None of the values in this table are measured. The maximum atomic spin moment and density of states near the Fermi level of these 12 crystals that contain lanthanum come from PBEsol calculations carried out in Quantum ESPRESSO 7.5. The crystal structures were relaxed beforehand with a different method, PBE. Unlike the other columns, the mean atomic mass needs no calculation, since the formula alone fixes it.

```json
[
  {"crystal": "La2CrO4", "structure": "I4/mmm", "max. spin moment of an atom (μB)": 2.115, "mean atomic mass (u)": 56, "DOS within 0.2 eV of the Fermi level (states/eV per atom)": 0.40},
  {"crystal": "LaMn2Si2", "structure": "I4/mmm", "max. spin moment of an atom (μB)": 1.859, "mean atomic mass (u)": 61, "DOS within 0.2 eV of the Fermi level (states/eV per atom)": 0.62},
  {"crystal": "LaYFe2O6", "structure": "P4/mmm", "max. spin moment of an atom (μB)": 2.418, "mean atomic mass (u)": 44, "DOS within 0.2 eV of the Fermi level (states/eV per atom)": 0.48},
  {"crystal": "LaCoPO", "structure": "P4/nmm", "max. spin moment of an atom (μB)": 0.504, "mean atomic mass (u)": 61, "DOS within 0.2 eV of the Fermi level (states/eV per atom)": 0.36},
  {"crystal": "La2CoO4", "structure": "I4/mmm", "max. spin moment of an atom (μB)": 1.596, "mean atomic mass (u)": 57, "DOS within 0.2 eV of the Fermi level (states/eV per atom)": 0.46},
  {"crystal": "LaCo5", "structure": "P6/mmm", "max. spin moment of an atom (μB)": 1.581, "mean atomic mass (u)": 72, "DOS within 0.2 eV of the Fermi level (states/eV per atom)": 1.65},
  {"crystal": "LaFeO3", "structure": "cubic perovskite", "max. spin moment of an atom (μB)": 2.688, "mean atomic mass (u)": 49, "DOS within 0.2 eV of the Fermi level (states/eV per atom)": 0.43},
  {"crystal": "LaTaVO6", "structure": "P312", "max. spin moment of an atom (μB)": 0.795, "mean atomic mass (u)": 52, "DOS within 0.2 eV of the Fermi level (states/eV per atom)": 0.73},
  {"crystal": "LaMn2Ge2C", "structure": "P4/mmm", "max. spin moment of an atom (μB)": 0.540, "mean atomic mass (u)": 68, "DOS within 0.2 eV of the Fermi level (states/eV per atom)": 0.70},
  {"crystal": "Ba2LaIrO6", "structure": "R-3", "max. spin moment of an atom (μB)": 0.856, "mean atomic mass (u)": 70, "DOS within 0.2 eV of the Fermi level (states/eV per atom)": 0.37},
  {"crystal": "LaMnPb2", "structure": "I4/mmm", "max. spin moment of an atom (μB)": 3.834, "mean atomic mass (u)": 152, "DOS within 0.2 eV of the Fermi level (states/eV per atom)": 0.78},
  {"crystal": "La2Co3", "structure": "Cmce", "max. spin moment of an atom (μB)": 1.015, "mean atomic mass (u)": 91, "DOS within 0.2 eV of the Fermi level (states/eV per atom)": 1.03}
]
```

Sorting the table by maximum atomic spin moment does not put the mean atomic mass in any recognisable order.

Calculations of this kind do not show whether all of these crystals can be made. Some of them exist only on paper.